### Fermi velocity and density of states near the Fermi level for a set of crystals of the WC type

The following table gives calculated values for 7 crystals of the WC type: the Fermi velocity and density of states near the Fermi level, obtained with vdW-DF-cx in SIESTA. The crystal structures were relaxed beforehand with PBEsol. The mean atomic mass in the table is fixed by the formula of each crystal, so no calculation is needed for it.

| crystal | mean Fermi velocity (×10⁵ m/s) | DOS within 0.2 eV of the Fermi level (states/eV per atom) | mean atomic mass (u) |
|---|---|---|---|
| HfV | 2.44 | 1.389 | 115 |
| CoRh | 3.17 | 1.358 | 81 |
| HfAl | 3.81 | 1.055 | 103 |
| HfGa | 3.97 | 1.048 | 124 |
| ZrHf | 3.34 | 0.893 | 135 |
| InAg | 11.53 | 0.278 | 111 |
| AlCu | 8.59 | 0.229 | 45 |

As a tendency, a higher density of states near the Fermi level goes with a lower Fermi velocity. A few crystals may depart from it. Compare HfAl with ZrHf: the density of states near the Fermi level is higher for HfAl (1.055 states/eV per atom) than for ZrHf (0.893 states/eV per atom), while the Fermi velocity of HfAl (3.81 ×10⁵ m/s) is higher than that of ZrHf (3.34 ×10⁵ m/s). This is an exception to the tendency.